## Films with (100) faces compared by density of states near the Fermi level and work function

For 10 films with (100) faces we calculated the density of states near the Fermi level and work function with PBE, running VASP, and the results are summarised below.

| crystal | crystal structure | film | DOS within 0.2 eV of the Fermi level (states/eV per atom) | work function (eV) |
|---|---|---|---|---|
| PdSn2Pb2(100) | P2/c | 18.1 Å | 0.45 | 3.85 |
| BaSr2Si3(100) | – | 8 Å, Sr at the surface | 0.76 | 3.37 |
| CaBe2Ge2(100) | P4/nmm | 4.0 Å | 0.50 | 3.80 |
| Ti4O5(100) | I4/m | 10.0 Å | 0.38 | 2.51 |
| ZrHfCN(100) | Pmn2_1 | 8.1 Å | 0.46 | 3.55 |
| SrLaBi(100) | I4/mmm | 4.9 Å | 2.04 | 2.72 |
| HfTiN(100) | Pmn2_1 | 6.3 Å | 1.00 | 3.22 |
| TaWSi4(100) | C2/m | 12.0 Å | 0.49 | 4.26 |
| BaY2Si3(100) | – | 8 Å, Y at the surface | 1.08 | 3.81 |
| Y3AgAu(100) | – | 8 Å, Au at the surface | 1.35 | 3.38 |

We see no obvious link between density of states near the Fermi level and work function in this set. The work function ranges from 2.51 eV for Ti4O5(100) to 4.26 eV for TaWSi4(100).